## The ionisation energy, minimum direct gap and surface energy of films with (001) faces

The table below lists the ionisation energy, minimum direct gap and surface energy of 14 films with (001) faces. All values were calculated with PBE in CP2K 2026.2.

| crystal | crystal structure | film | ionisation energy (eV) | minimum direct gap (eV) | surface energy (J/m²) |
|---|---|---|---|---|---|
| MgF2(001) | rutile | 9.3 Å | 8.0 | 6.145 | 0.937 |
| HfO2(001) | I4_1/amd | 5.2 Å | 5.9 | 4.151 | 1.249 |
| AlN(001) | rock salt | 10.1 Å | 4.8 | 3.614 | 1.352 |
| YNbO4(001) | P2/c | 10.6 Å | 7.3 | 3.577 | 0.810 |
| TiO2(001) | Pbcn | 4.9 Å | 7.0 | 2.471 | 0.817 |
| Y2ZrCdO6(001) | P2_1/c | 5.8 Å | 5.9 | 2.270 | 1.019 |
| AgCl(001) | rock salt | 5.6 Å | 5.8 | 2.223 | 0.122 |
| TaNO(001) | C2/m | 6.4 Å | 6.1 | 2.050 | 1.147 |
| BiVO4(001) | I4_1/a | 8.8 Å | 7.3 | 2.018 | 0.397 |
| ZnO(001) | rock salt | 6.5 Å | 5.2 | 1.993 | 0.592 |
| GeO2(001) | Pbcn | 7.3 Å | 7.4 | 1.952 | 1.148 |
| Hg(001) | bcc | 7.6 Å | 5.3 | 1.739 | 0.100 |
| PtSnS(001) | P2_13 | 6.1 Å | 5.5 | 0.891 | 0.428 |
| Sc2AlN3(001) | Immm | 18.5 Å | 3.3 | 0.757 | 2.595 |

The values in the table do not show any clear tendency linking the minimum direct gap with the surface energy. At 2.595 J/m², the surface energy of Sc2AlN3(001) is the highest in this set, while Hg(001) has the lowest surface energy, 0.100 J/m². The 3 crystals that contain nitrogen have a mean surface energy of 1.698 J/m², against 0.693 J/m² for the rest.